**Calculated values of volume per atom and minimum direct gap for crystals of space group P3m1**

Listed below are the volume per atom and minimum direct gap of 15 crystals of space group P3m1, as calculated with PBE+D3(BJ) in GPAW.

\begin{tabular}{lrr}
\hline
crystal & volume per atom (Å³) & minimum direct gap (eV) \\
\hline
MgIBr & 29.935 & 3.26 \\
CdPb2I6 & 39.408 & 2.11 \\
Al2AsP & 21.522 & 1.95 \\
MgZnSe2 & 24.212 & 1.77 \\
MoSnTeO8 & 16.253 & 1.54 \\
WMo2SeS5 & 17.619 & 1.45 \\
ScGaS3 & 21.047 & 1.27 \\
B2SbP & 14.461 & 1.26 \\
Hf3Se5S & 23.741 & 1.19 \\
Al3Ga5Se6S2 & 23.832 & 1.06 \\
W2Te3Se & 22.928 & 0.96 \\
SnAsBr & 27.841 & 0.90 \\
ZrSnSe3S & 24.293 & 0.89 \\
LiInS2 & 22.243 & 0.72 \\
Ga7InTe3Se5 & 27.200 & 0.27 \\
\hline
\end{tabular}

Values of the minimum direct gap range from 0.27 eV for Ga7InTe3Se5 to 3.26 eV for MgIBr. Within this set, the minimum direct gap cannot be inferred from the volume per atom, as no clear trend connects the two. Averaged over the 3 crystals that contain gallium, the minimum direct gap is 0.87 eV. For the other crystals, the average is 1.50 eV.